**Computed surface energy and mean nearest-neighbour distance for films that contain yttrium**

The table below lists the surface energy and mean nearest-neighbour distance of 11 films that contain yttrium, all calculated with PET-OMAD-S in UPET.

| crystal | crystal structure | film | surface energy (J/m²) | mean nearest-neighbour distance (Å) |
|---|---|---|---|---|
| YVO4(110) | I4_1/amd | 10.0 Å | 0.81 | 1.798 |
| KYS2(11-20) | R-3m | 8.1 Å | 0.71 | 2.733 |
| YSi(100) | Cmcm | 8.6 Å | 1.54 | 2.660 |
| Y2ScAlN4(11-20) | R3m | 4.9 Å | 2.46 | 2.106 |
| Y2Pd2Pb(100) | P4/mbm | 7.7 Å | 1.15 | 2.840 |
| YAlO3(11-20) | R-3c | 7.9 Å | 1.38 | 1.931 |
| YF3(10-10) | P-3m1 | 17.0 Å | 0.40 | 2.216 |
| Y2AlSi2(100) | Immm | 8.2 Å | 1.41 | 2.641 |
| Y2Si2O7(010) | P2_1/c | 10.8 Å | 1.06 | 1.735 |
| YIn3(111) | Cu3Au type | 10.7 Å | 0.77 | 3.155 |
| LuYO3(11-20) | P-3m1 | 5.4 Å | 1.36 | 2.153 |

No evident connection between the mean nearest-neighbour distance and the surface energy emerges from these data.